**Crystals that contain copper: density, Debye temperature and bulk modulus**

The table lists 8 crystals that contain copper. For each crystal it gives the density, Debye temperature and bulk modulus. All values were calculated with PET-MAD-S 1.6 in UPET 0.3.1.

```
crystal        structure  density (g/cm³)  elastic Debye temperature (K)  bulk modulus (GPa)
NbCu3S4            P-43m              4.1                         306.35               40.21
Cu2SeC2SN2            Pm              3.3                         279.82               49.13
CdCu2SnSe2S2          Pc              5.3                         239.44               62.64
TiZnCu2Se4         I-42m              5.3                         223.06               67.56
AlTlCu2SeS3           P1              5.3                         272.89               69.53
MgCu5Se3S3          P3m1              4.8                         242.90               76.26
CuAg3         Cu3Au type             10.1                         280.20               96.43
AlCuPt2            I-4m2             14.2                         254.12              188.75
```

Of all crystals here, AlCuPt2 has the highest density. Its value is 14.2 g/cm³. The lowest density is that of Cu2SeC2SN2, at 3.3 g/cm³. Crystals with a higher density mostly have a higher bulk modulus as well. This is a tendency, not a strict rule.

CdCu2SnSe2S2 and MgCu5Se3S3 go against this tendency. CdCu2SnSe2S2 has the higher density, 5.3 g/cm³ against 4.8 g/cm³. Yet its bulk modulus is lower, 62.64 GPa against 76.26 GPa. Split the table by whether the crystals contain sulfur. The 5 that do have a mean density of 4.6 g/cm³. The rest have 9.9 g/cm³.

Not all of these crystals are known to be makeable. Calculations like these cannot decide that. Some exist only on paper.